For 6 point defects in crystals that contain germanium we calculated maximum gap near the Fermi level and distance to the site's neighbours with MS2, using GPAW, and collected the results in the table.

| crystal | crystal structure | defect | max. gap near the Fermi level (eV) | mean distance to neighbours (Å) |
|---|---|---|---|---|
| Si2GeC3 | P3m1 | Ga-doped, cell of 24 atoms | 0.8 | 2.059 |
| SiGe7 | P3m1 | 3.57% Ga | 0.3 | 2.428 |
| Si3Ge4Sn | Amm2 | 25% Sb, +2.4% biaxial strain in the (001) plane | 0.3 | 2.665 |
| GeSe | – | 25% Tl, sheet | 0.5 | 2.876 |
| PtGeO3 | Cc | 16.7% Ga | 0.7 | 2.014 |
| SiGeO4 | Cmmm | 25% Ga, −2.25% biaxial strain in the (001) plane | 4.0 | 1.925 |

In most pairs, the crystal with the larger maximum gap near the Fermi level has the smaller distance to the site's neighbours. An exception appears with GeSe with 25% Tl (maximum gap near the Fermi level 0.5 eV, distance to the site's neighbours 2.876 Å) and SiGe7 with 3.57% Ga (maximum gap near the Fermi level 0.3 eV, distance to the site's neighbours 2.428 Å): the crystal with the larger maximum gap near the Fermi level, GeSe with 25% Tl, has the larger distance to the site's neighbours.